What follows is a table of basal-plane phonon-limited resistivity at 300 K and elastic constant C11 for 6 crystals of space group P4/mmm, computed with r2SCAN in the unnamed code.

| crystal | basal-plane phonon-limited resistivity at 300 K (μΩ cm) | C11 (GPa) |
|---|---|---|
| TiAl2Rh | 20.2 | 223.59 |
| TiTaGe2 | 47.5 | 219.75 |
| ZrHfCN | 14.4 | 508.77 |
| TaAl2Rh | 14.1 | 274.12 |
| TiTaC2 | 15.6 | 601.58 |
| ZrHfSiGe | 33.0 | 187.20 |

The basal-plane phonon-limited resistivity at 300 K and the elastic constant C11 mostly move in opposite directions here, with a higher basal-plane phonon-limited resistivity at 300 K usually meaning a lower elastic constant C11. An example that does not fit is TiTaC2, whose basal-plane phonon-limited resistivity at 300 K of 15.6 μΩ cm is higher than the 14.1 μΩ cm of TaAl2Rh, while its elastic constant C11, at 601.58 GPa, is higher than the 274.12 GPa of TaAl2Rh. The elastic constant C11 ranges from 187.20 GPa for ZrHfSiGe up to 601.58 GPa for TiTaC2.